The net spin moments per atom of crystals of space group P6/mmm, as calculated

Here are 9 crystals of space group P6/mmm with their net spin moments per atom, calculated with r2SCAN using VASP 6.6.1. All structures had been relaxed beforehand with PBE. The mean atomic mass in the table is not a calculated result. It follows directly from the formula.

\begin{tabular}{lrr}
\hline
crystal & mean atomic mass (u) & net moment per atom (μB) \\
\hline
FeSn & 87 & 0.000 \\
YMn6Si4Ge2 & 52 & 0.955 \\
PrRu3C2 & 78 & 0.349 \\
YMn6Si2Ge2Sn2 & 66 & 1.025 \\
TiFe6Si6 & 42 & 0.972 \\
SrGdCu10 & 73 & 0.612 \\
ScCo3P2 & 47 & 0.036 \\
ScFe6Sn6 & 84 & 1.095 \\
YMn6Ge2Sn4 & 80 & 1.298 \\
\hline
\end{tabular}

As far as this table goes, knowing the mean atomic mass tells you little about the net spin moment per atom. On average, the net spin moment per atom is 1.093 μB for the 3 crystals that contain germanium and 0.511 μB for the others. One caveat: calculations like these can't show that every crystal here can be made, and some exist only on paper.